### Density, minimum direct gap and mean nearest-neighbour distance calculated for crystals that contain oxygen

The following table summarizes the density, minimum direct gap and mean nearest-neighbour distance of 11 crystals that contain oxygen, as calculated with the unnamed plane-wave code at the HISS level. No calculation is involved in the mean atomic mass, which is fixed by the formula of each compound.

```
crystal    structure  density (g/cm³)  minimum direct gap (eV)  mean nearest-neighbour distance (Å)  mean atomic mass (u)
La2TaN3O        Immm            8.378                     1.80                                2.137                  73.8
Ta2O5           Cmmm            7.714                     5.12                                1.924                  63.1
GaAgO2          R-3m            7.349                     4.49                                2.011                  52.4
Cd2SiO4       I4/mmm            7.339                     4.92                                1.911                  45.3
Hf2SiGeO8      I-4m2            7.316                     8.17                                1.744                  48.8
HfZn2SiO6         R3            7.316                     6.56                                1.850                  43.3
YAl3O6            R3            4.664                     8.13                                1.893                  26.6
Nb2O5           C2/m            4.600                     5.33                                1.838                  38.0
Al2O3           R-3c            4.050                     9.66                                1.846                  20.4
MgO         wurtzite            2.867                     6.23                                1.965                  20.2
SiO2           I-42d            2.147                     8.55                                1.602                  20.0
```

The smallest minimum direct gap is obtained for La2TaN3O, with 1.80 eV, and the largest for Al2O3, with 9.66 eV. In most cases, the minimum direct gap is smaller where the mean nearest-neighbour distance is larger. This tendency does not hold for YAl3O6 and Nb2O5. Although YAl3O6 has the larger mean nearest-neighbour distance of the two (1.893 Å against 1.838 Å), its minimum direct gap, 8.13 eV, is larger than that of Nb2O5, 5.33 eV. The mean nearest-neighbour distance of Cd2SiO4 and YAl3O6 is almost the same (1.911 Å and 1.893 Å), but their minimum direct gap differs clearly (4.92 eV and 8.13 eV).